Quantum ESPRESSO calculations at the AM05 level gave the densities of states near the Fermi level of the 8 crystals of space group Fm-3m listed here. Geometries were relaxed with r2SCAN in a preceding step. Mean atomic mass comes from the formula, not from the calculations.

| crystal | mean atomic mass (u) | DOS within 0.2 eV of the Fermi level (states/eV per atom) |
|---|---|---|
| Sr2ZrFeO6 | 42 | 0.366 |
| Sr2FeSnO6 | 45 | 0.256 |
| La2ScTiO6 | 47 | 0.408 |
| Sr2HfFeO6 | 51 | 0.375 |
| Ca3In | 59 | 0.707 |
| NaLaTa2O6 | 62 | 0.290 |
| KLaTa2O6 | 64 | 0.292 |
| CsLaTa2O6 | 73 | 0.301 |

There is no evident relation between mean atomic mass and density of states near the Fermi level in these data. The density of states near the Fermi level averages 0.294 states/eV per atom over the 3 crystals that contain tantalum and 0.422 states/eV per atom over all others.